Here we list density of states near the Fermi level and volume per atom for 12 crystals that contain indium. The calculations used rVV10 and were run in the unnamed plane-wave code. Note on mean atomic mass: it is derived from the formula alone.

| crystal | structure | DOS within 0.2 eV of the Fermi level (states/eV per atom) | mean atomic mass (u) | volume per atom (Å³) |
|---|---|---|---|---|
| In4BiSb3 | I4mm | 0.329 | 129 | 30.83 |
| In2Te3 | R-3m | 0.311 | 122 | 32.20 |
| GaInTe2Se | R3m | 0.437 | 104 | 28.34 |
| In2Se3 | P-3m1 | 0.287 | 93 | 26.97 |
| InB2Sb3 | Fmm2 | 0.205 | 84 | 26.84 |
| GaInSbN | R3m | 0.250 | 80 | 21.24 |
| AlInSbN | Cm | 0.254 | 69 | 21.22 |
| Ga3InSbN3 | P3m1 | 0.137 | 61 | 16.58 |
| InAgTcCl6 | R3 | 0.848 | 59 | 23.87 |
| ScInP2 | P4/mmm | 0.350 | 55 | 20.70 |
| Al2InP3 | P3m1 | 0.366 | 44 | 20.13 |
| InB2P3 | Fmm2 | 0.074 | 38 | 19.79 |

As a rule of thumb, a larger volume per atom comes with a higher mean atomic mass in this table. Some crystals do not follow it. InAgTcCl6 is an exception. Its volume per atom is larger than that of AlInSbN (23.87 Å³ against 21.22 Å³). Yet its mean atomic mass is lower: 59 u against 69 u. The volume per atom is largest for In2Te3 and smallest for Ga3InSbN3. The values are 32.20 Å³ and 16.58 Å³.

Not all of these crystals may be possible to make. Calculations of this kind do not show this. Some exist only on paper.